Below are Poisson's ratio, volume per atom and transverse speed of sound for 9 crystals that contain iron. Every value comes from PET-OMat-S calculations done in UPET 0.3.1.

<table>
<tr><th>crystal</th><th>structure</th><th>Poisson's ratio</th><th>volume per atom (Å³)</th><th>transverse speed of sound (km/s)</th></tr>
<tr><td>FeCoNiPd</td><td>Pmmm</td><td>0.2991</td><td>12.300</td><td>2.966</td></tr>
<tr><td>MnFe2Co3Ni2</td><td>Pmmm</td><td>0.2324</td><td>11.133</td><td>3.079</td></tr>
<tr><td>Fe3Pd2Pt</td><td>P4/mmm</td><td>0.2797</td><td>13.859</td><td>2.634</td></tr>
<tr><td>Fe5Ni</td><td>C2/m</td><td>0.3102</td><td>11.572</td><td>2.861</td></tr>
<tr><td>Fe3NiPdPt</td><td>Pmm2</td><td>0.1826</td><td>13.041</td><td>2.637</td></tr>
<tr><td>RbFeTe2</td><td>C2/c</td><td>0.3126</td><td>35.728</td><td>1.073</td></tr>
<tr><td>Fe2CoPd</td><td>Pmmm</td><td>0.3687</td><td>12.754</td><td>2.345</td></tr>
<tr><td>ScFe2</td><td>cubic Laves</td><td>0.2033</td><td>14.020</td><td>3.257</td></tr>
<tr><td>BaFeHgAs2</td><td>I-4m2</td><td>0.3419</td><td>24.641</td><td>1.508</td></tr>
</table>

Set side by side, Poisson's ratio and transverse speed of sound mostly run against each other, a higher Poisson's ratio going with a lower transverse speed of sound. An exception is FeCoNiPd against Fe3NiPdPt. Its Poisson's ratio is higher (0.2991 against 0.1826), yet its transverse speed of sound is higher (2.966 km/s against 2.637 km/s). Range of Poisson's ratio: from 0.1826 for Fe3NiPdPt up to 0.3687 for Fe2CoPd. A pair worth recording: Fe5Ni and RbFeTe2, nearly matched in Poisson's ratio (0.3102, 0.3126) but clearly apart in transverse speed of sound (2.861 km/s, 1.073 km/s).